Calculated maximum atomic spin moment and gap between filled and empty levels of indium vacancies

Here we summarize r2SCAN calculations in VASP 6.6.1 of the maximum atomic spin moment and gap between filled and empty levels for 17 indium vacancies.

\begin{tabular}{lrrrr}
\hline
crystal & crystal structure & defect & max. spin moment of an atom (μB) & gap between filled and empty levels (eV) \\
\hline
YSc2InN4 & R-3m & In vacancy, cell of 31 atoms & 0.098 & 0.0 \\
Sc3AlIn2N6 & P4mm & In vacancy (site 2 of 2), cell of 47 atoms & 0.284 & 0.0 \\
GaInS2 & – & In vacancy, sheet, cell of 35 atoms & 0.210 & 0.1 \\
Al3Ga2In2Sb7 & R3m & In vacancy (site 1 of 2), cell of 41 atoms & 0.173 & 0.0 \\
Ga2InP3 & I-4m2 & In vacancy, cell of 29 atoms & 0.112 & 0.0 \\
Al2GaInN4 & P-42m & In vacancy, cell of 31 atoms & 0.482 & 0.7 \\
GaIn5Se6 & – & In vacancy (site 4 of 5), sheet, cell of 35 atoms & 0.117 & 0.0 \\
YInO3 & R32 & In vacancy, cell of 29 atoms & 0.477 & 0.0 \\
GaInCu2O4 & Pmma & In vacancy, cell of 31 atoms & 0.276 & 0.0 \\
Al2GaIn3N6 & Cm & In vacancy (site 3 of 3), cell of 23 atoms & 0.557 & 0.4 \\
MgIn2O4 & spinel & In vacancy, cell of 27 atoms & 0.418 & 0.0 \\
GaInN2 & P3m1 & In vacancy, cell of 35 atoms & 0.574 & 0.4 \\
Ga2In3Sb2As3 & R3m & In vacancy (next to 1 As and 3 Sb), cell of 29 atoms & 0.124 & 0.0 \\
TaInO4 & P2/c & In vacancy, cell of 23 atoms & 0.615 & 0.8 \\
AlInAs2 & R3m & In vacancy, cell of 27 atoms & 0.324 & 0.0 \\
InN & zinc blende & In vacancy, cell of 31 atoms & 0.492 & 0.0 \\
AlIn2N3 & Cm & In vacancy (site 3 of 4), cell of 35 atoms & 0.500 & 0.3 \\
\hline
\end{tabular}

As a rule, the maximum atomic spin moment is larger where the gap between filled and empty levels is larger, with some exceptions. One exception is the In vacancy in GaInS2, with a gap between filled and empty levels of 0.1 eV and a maximum atomic spin moment of 0.210 μB, compared with the In vacancy in InN, with a gap between filled and empty levels of 0.0 eV and a maximum atomic spin moment of 0.492 μB. Its gap between filled and empty levels is larger, but its maximum atomic spin moment is smaller.